Calculated density of states near the Fermi level and work function of films that contain selenium

The table lists the density of states near the Fermi level and work function of 15 films that contain selenium, calculated with PBE in SIESTA. Before these calculations, each structure was relaxed with PBEsol.

```
crystal             crystal structure    film  DOS within 0.2 eV of the Fermi level (states/eV per atom)  work function (eV)
Zr4HfSe10(0001)                  R-3m  15.0 Å                                                       0.26                4.73
GeSb2Te2Se2(11-20)               R-3m   8.5 Å                                                       0.30                4.23
CoSe(10-10)                 NiAs type  12.3 Å                                                       0.89                4.66
NiCuSe2S2(110)                   P2/m  11.6 Å                                                       0.58                4.98
Cr3Te2Se(11-20)                 P-6m2   5.7 Å                                                       0.35                4.12
MnSe(001)                   rock salt   5.2 Å                                                       0.39                4.38
Cu2GeSe4(101)                   I-42m  14.3 Å                                                       0.66                5.26
PdTeSe(11-20)                    P3m1   5.8 Å                                                       0.28                4.90
ScSe(001)                   rock salt  10.8 Å                                                       0.62                2.99
PdSbSe(001)                     P2_13  12.6 Å                                                       0.34                4.69
CuSe2(010)                       Pnnm  15.3 Å                                                       0.52                4.92
PdSe2(100)                       Pa-3  12.4 Å                                                       0.46                4.90
Cu3Se2(100)                   P-42_1m   6.2 Å                                                       0.73                5.21
TlCu2Se2(101)                  I4/mmm  11.0 Å                                                       0.44                5.21
LaSe(110)                   rock salt  12.8 Å                                                       0.55                2.12
```

- The work function ranges from 2.12 eV for LaSe(110) to 5.26 eV for Cu2GeSe4(101).
- The density of states near the Fermi level and the work function show no clear relation in this table.
- Crystals that contain copper (5 in the table) average 5.12 eV in work function, the remaining ones 4.17 eV.